**Crystals that contain antimony: volumes per atom**

This table holds the volumes per atom of 11 crystals that contain antimony. The numbers come from PET-OMAD-S calculations run in UPET 0.3.1. The mean atomic mass is not a calculated result. It follows from the formula.

```
crystal              volume per atom (Å³)  mean atomic mass (u)
Li2TaSbO6 (R-3)                     10.54                    41
B12Bi2SbAs3P6 (Pm)                  13.69                    45
Al5SbAs4 (Imm2)                     24.02                    56
Mo2SbS2 (P2_1/m)                    18.38                    76
Y4Sb2AsP (P2/m)                     25.58                    88
Al4Bi2SbAs (P-42m)                  28.76                    90
AlGa3Sb4 (Cm)                       28.67                    90
Ga4In3Sb4As3 (R3m)                  28.44                    95
AlGaIn3Sb5 (Pm)                     32.19                   105
In7Sb4As3 (Cm)                      31.72                   108
CsSb2 (cubic Laves)                 32.82                   125
```

CsSb2 has the largest volume per atom in the table, with 32.82 Å³. Li2TaSbO6 has the smallest volume per atom, with 10.54 Å³. As a rule, a higher mean atomic mass comes with a larger volume per atom. There may be exceptions. The trend is not strict. For Ga4In3Sb4As3 the mean atomic mass is 95 u, for Al4Bi2SbAs it is 90 u. So Ga4In3Sb4As3 has the higher mean atomic mass. But the volume per atom of Ga4In3Sb4As3 (28.44 Å³) is smaller than that of Al4Bi2SbAs (28.76 Å³). Group the crystals by whether they contain indium. The 3 that do have a mean volume per atom of 30.78 Å³. Those that do not have a mean of 22.81 Å³.